The distance to the site's neighbours, density of states near the Fermi level and change in volume per atom shown below for 17 point defects in crystals that contain niobium were calculated with r2SCAN, with every run done in the unnamed code.

| crystal | crystal structure | defect | mean distance to neighbours (Å) | DOS within 0.4 eV of the Fermi level (states/eV per atom) | change in volume (%) |
|---|---|---|---|---|---|
| TaNb2SiC4 | P3m1 | N-doped, cell of 32 atoms | 2.0197 | 0.40 | -0.521 |
| Ta5NbC3 | Cm | 5% V | 2.0980 | 0.28 | -0.769 |
| Ta2Nb2C3 | R3m | Hf-doped, cell of 28 atoms | 2.2137 | 0.33 | 0.833 |
| Ta2NbCN2 | Pm | Hf-doped, cell of 36 atoms | 2.2273 | 0.24 | 0.660 |
| Nb2AlC | P6_3/mmc | Hf-doped, cell of 32 atoms | 2.2289 | 0.34 | 0.629 |
| TaNbC2 | Cm | Mo-doped, cell of 24 atoms | 2.2431 | 0.32 | -0.618 |
| Zr2NbC2N | P-3m1 | Mo-doped, cell of 24 atoms | 2.2723 | 0.24 | -0.710 |
| HfNbCN | R3m | 14.3% Zr | 2.2877 | 0.31 | 0.260 |
| NbCrW2N4 | P3m1 | 4.17% S | 2.3262 | 0.44 | 1.984 |
| Nb2AlMo2C3 | P6_3/mmc | 4.17% P | 2.3646 | 0.46 | 1.214 |
| NbB2 | P6/mmm | Ti-doped, cell of 24 atoms | 2.4147 | 0.31 | -0.933 |
| Nb2Al3Cu | P6_3/mmc | 8.33% Pd | 2.5133 | 0.32 | 0.339 |
| NbAlCo2 | Heusler | Ge-doped, cell of 32 atoms | 2.5721 | 0.20 | 0.051 |
| NbPt2Si3 | Pmc2_1 | Ti-doped, cell of 24 atoms | 2.7131 | 0.33 | -0.344 |
| Nb | bcc | 6.25% As | 2.8598 | 1.10 | -0.725 |
| Nb3Si | Pm-3n | Ga-doped, cell of 32 atoms | 2.8940 | 1.03 | 0.556 |
| NbPb2 | P6_222 | 11.1% Mo | 3.1229 | 0.56 | -0.486 |

At the two ends of the change in volume per atom range stand NbCrW2N4 with 4.17% S, at the top with 1.984 %, and Ti-doped NbB2, at the bottom with -0.933 %. Across the table, the change in volume per atom does not follow the density of states near the Fermi level in any obvious way.